Using VASP with G0W0+BSE, we computed the exciton binding energy and refractive index at 589 nm with excitons of 6 crystals that contain carbon. The table summarizes the results. All crystal structures used here come from an earlier relaxation with r2SCAN+rVV10. Unlike the other columns, the mean atomic mass follows directly from the formula.

```
crystal,structure,binding energy of the lowest direct exciton (eV),mean atomic mass (u),"refractive index at 589 nm, with excitons"
Se2C,rutile,1.5,56.65,2.13
Se2C,Pna2_1,1.6,56.65,2.13
CO2,Pa-3,4.4,14.67,1.47
CO2,P4_2/mnm,4.7,14.67,1.48
CO2,rutile,4.7,14.67,1.49
CO2,Cmce,4.8,14.67,1.49
```

Looking across the table, refractive index at 589 nm with excitons and mean atomic mass mostly move together, a higher refractive index at 589 nm with excitons usually meaning a higher mean atomic mass.